**The effective hole mass and band gap of crystals that contain molybdenum**

Here the calculated effective hole mass and band gap are shown for 6 crystals that contain molybdenum. The values come from LDA calculations carried out in PySCF. The crystal structures used here were relaxed beforehand with rev-vdW-DF2. The mean atomic mass follows from the formula of each crystal, so it is known before any calculation is run.

| crystal | hole mass (mₑ) | band gap (eV) | mean atomic mass (u) |
|---|---|---|---|
| WMo3Te3Se5 (P3m1) | 1.2 | 0.4 | 104.11 |
| Mo4Te5Se3 (Pm) | 1.2 | 0.6 | 104.89 |
| Mo4Te7Se (P3m1) | 1.3 | 0.5 | 113.00 |
| WMoS4 (P-6m2) | 0.7 | 0.9 | 68.01 |
| Mo2SeS3 (Cm) | 0.8 | 0.8 | 61.18 |
| WMo3S8 (Pmm2) | 0.7 | 0.8 | 60.68 |

The band gap ranges from 0.4 eV for WMo3Te3Se5 to 0.9 eV for WMoS4. In this table, a larger band gap mostly goes along with a smaller effective hole mass. One exception is Mo4Te7Se compared with WMo3Te3Se5: its band gap is larger, 0.5 eV against 0.4 eV, but its effective hole mass of 1.3 mₑ is larger than the 1.2 mₑ of WMo3Te3Se5. If only the 3 crystals that contain sulfur are considered, the mean band gap is 0.8 eV. The remaining crystals give a mean of 0.5 eV.